On the minimum direct gap and electron affinity of films that contain hydrogen

Calculations with PBE in the unnamed code yield the minimum direct gap and electron affinity for 7 films that contain hydrogen. These values make up the table.

```
crystal        crystal structure                    film  minimum direct gap (eV)  electron affinity (eV)
RbBH4(001)                 F-43m                  10.4 Å                    5.597                    0.95
NaHClF(11-20)                R3m                   6.1 Å                    4.777                    2.03
CaH2(100)                   Pnma                   5.9 Å                    3.251                    2.25
LaHS(100)                 P4/nmm                   4.1 Å                    2.765                    2.83
Cd3H2F4(111)                   –  10 Å, H at the surface                    2.382                    3.39
InHO2(100)                Pmn2_1                  16.7 Å                    1.572                    4.88
AgHF2(10-10)                R-3m                   8.9 Å                    0.947                    5.41
```

Sorted by minimum direct gap, the crystals stand in exactly the reverse order of that by electron affinity. At 5.41 eV, the electron affinity of AgHF2(10-10) is the largest in the table. At the other end stands RbBH4(001), with 0.95 eV.